Results on change in volume per atom and distance to the site's neighbours for point defects in crystals that contain tin

The following table gives calculated values for 17 point defects in crystals that contain tin. The change in volume per atom and distance to the site's neighbours were computed with MACE-MPA-0, and all runs were performed with MACE.

```
crystal	crystal structure	defect	change in volume (%)	mean distance to neighbours (Å)
Si4GeSnN8	P1	B-doped, cell of 28 atoms	-2.549	1.660
Sr2RuSnO6	I4/m	16.7% N	0.692	1.990
WGe2SnO8	Cmm2	Ga-doped, cell of 24 atoms	0.148	2.007
Si2GeSnC2	P3m1	12.5% As	-2.676	2.016
CdSnO3	R32	8.33% N	0.586	2.165
SrSnO3	Pnma	12.5% In	1.179	2.173
CaLa2SnO6	R-3	In-doped, cell of 40 atoms	1.132	2.177
SiGeSn2	P3m1	25% Ga	1.014	2.618
SiGe2Sn	P3m1	25% As, +2% biaxial strain in the (0001) plane	0.276	2.630
SnS2	Fd-3m	25% Mg	7.848	2.639
Si4Ge3Sn5	P3m1	6.67% Sb	0.238	2.722
NaSn2	C2/m	Ge-doped, cell of 24 atoms	-1.676	2.810
AuSn	NiAs type	Sb-doped, cell of 32 atoms	0.201	2.929
MgCu4Sn	F-43m	Al-doped, cell of 24 atoms	-0.814	2.953
Sn4Te3Se	C2/m	12.5% Al	2.219	3.022
Sn4As3P	Pm-3m	Te-doped, cell of 32 atoms	2.668	3.053
RuSn2	I4/mcm	6.25% As	-1.170	3.210
```

Among all entries, the change in volume per atom is largest for SnS2 with 25% Mg, with 7.848 %, and smallest for Si2GeSnC2 with 12.5% As, with -2.676 %. A comparison of distance to the site's neighbours and change in volume per atom across the table reveals no clear trend. SiGe2Sn with 25% As and SnS2 with 25% Mg show that a similar distance to the site's neighbours need not imply a similar change in volume per atom: their distances to the site's neighbours are 2.630 Å and 2.639 Å, their changes in volume per atom 0.276 % and 7.848 %.